On the ionisation energy, band gap and electron affinity of films with (100) faces

Here I collect 8 films with (100) faces together with their ionisation energy, band gap and electron affinity. All values come from my own rev-vdW-DF2 calculations in CP2K 2026.2. Before these calculations, the structures had been relaxed with another method, namely r2SCAN.

| crystal | crystal structure | film | ionisation energy (eV) | band gap (eV) | electron affinity (eV) |
|---|---|---|---|---|---|
| Ag2HgSiTe4(100) | I-42m | 15.7 Å | 5.375 | 0.7 | 4.700 |
| Al4GaSb5(100) | Imm2 | 8.7 Å | 4.912 | 0.8 | 4.130 |
| Sn4PbTe4Se(100) | I4/mmm | 8.8 Å | 4.573 | 0.5 | 4.098 |
| ZrSe2(100) | Pca2_1 | 6.7 Å | 4.515 | 0.8 | 3.665 |
| AlInTl2Se4(100) | I-42m | 12.0 Å | 5.933 | 0.8 | 5.085 |
| In3As2P(100) | I-4m2 | 4.3 Å | 5.107 | 1.4 | 3.659 |
| BaMgSi(100) | P4/nmm | 4.6 Å | 2.256 | 0.3 | 2.001 |
| SrAgSF(100) | P4/nmm | 4.0 Å | 4.843 | 1.2 | 3.691 |

If I compare two crystals from the table, the one with the higher ionisation energy more often than not has the larger electron affinity. Not every pair fits. For In3As2P(100) and Sn4PbTe4Se(100) the ionisation energy is 5.107 eV and 4.573 eV, the electron affinity 3.659 eV and 4.098 eV, so In3As2P(100) has the smaller electron affinity in spite of its higher ionisation energy. Of the crystals in the table, AlInTl2Se4(100) has the highest ionisation energy (5.933 eV) and BaMgSi(100) the lowest (2.256 eV).